### The transverse speed of sound, Poisson's ratio, minimum direct gap and density of crystals that contain iodine

The 11 crystals that contain iodine in the following table are characterised by their transverse speed of sound, Poisson's ratio, minimum direct gap and density, each value being the result of a calculation with PBE in GPAW 26.7.0.

| crystal | structure | transverse speed of sound (km/s) | Poisson's ratio | minimum direct gap (eV) | density (g/cm³) |
|---|---|---|---|---|---|
| TlI | CsCl type | 0.972 | 0.33 | 2.05 | 7.03 |
| Cs3IBr2 | P-6m2 | 1.084 | 0.31 | 3.72 | 3.54 |
| CaCdAsI | Pmm2 | 1.143 | 0.38 | 1.43 | 3.70 |
| CsPbI3 | cubic perovskite | 1.206 | 0.31 | 1.44 | 4.55 |
| CaMgAsI | Pmm2 | 1.255 | 0.41 | 1.36 | 2.96 |
| K2MgI4 | I4/mmm | 1.263 | 0.32 | 2.79 | 3.33 |
| Ag4I3Cl | Pm-3m | 1.263 | 0.37 | 2.08 | 6.35 |
| Na4I3Cl | Pm-3m | 1.666 | 0.27 | 3.81 | 3.27 |
| Na3ICl2 | P-3m1 | 2.045 | 0.26 | 2.98 | 2.77 |
| Ca4SeCI2 | C2/m | 2.424 | 0.23 | 0.98 | 3.74 |
| Ca4CSI2 | C2/m | 2.610 | 0.23 | 0.93 | 3.52 |

A tendency can be seen between the two properties, in that a higher transverse speed of sound usually comes with a lower Poisson's ratio. A departure from this tendency is seen for Ag4I3Cl and Cs3IBr2. Of the two, Ag4I3Cl has the higher transverse speed of sound, 1.263 km/s compared with 1.084 km/s, whereas its Poisson's ratio, 0.37, is higher than the 0.31 of Cs3IBr2. A similar transverse speed of sound does not imply a similar Poisson's ratio, as CaMgAsI and K2MgI4 show: their transverse speeds of sound of 1.255 km/s and 1.263 km/s nearly coincide, while their Poisson's ratios are 0.41 and 0.32. Volumes calculated with PBE tend to be slightly larger than measured, so the resulting densities are slightly too low. The calculations leave open whether all of the crystals considered can be made, and a number of them exist only on paper.